**Refractive index at 589 nm and density of states near the Fermi level for crystals that contain tellurium**

These are my PBEsol results from VASP for 7 crystals that contain tellurium, listing the refractive index at 589 nm and density of states near the Fermi level of each.

```
crystal          refractive index at 589 nm  DOS within 0.2 eV of the Fermi level (states/eV per atom)
Ag4TeSe5 (I4/m)                       2.521                                                      0.474
HgTe (P6_3/mmc)                       3.772                                                      0.541
ZnCuTe2 (P3m1)                        1.903                                                      0.486
AlCuTe2 (R3m)                         3.570                                                      0.099
Sb2Te3 (I4_1md)                       4.541                                                      0.202
Au4TeSe5 (I4/m)                       1.792                                                      0.415
Cu4TeSe5 (I4/m)                       2.503                                                      0.489
```

In this set, the refractive index at 589 nm and the density of states near the Fermi level don't seem to be connected in any obvious way. The mean refractive index at 589 nm is 2.272 among the 3 crystals that contain selenium, against 3.446 among those that don't.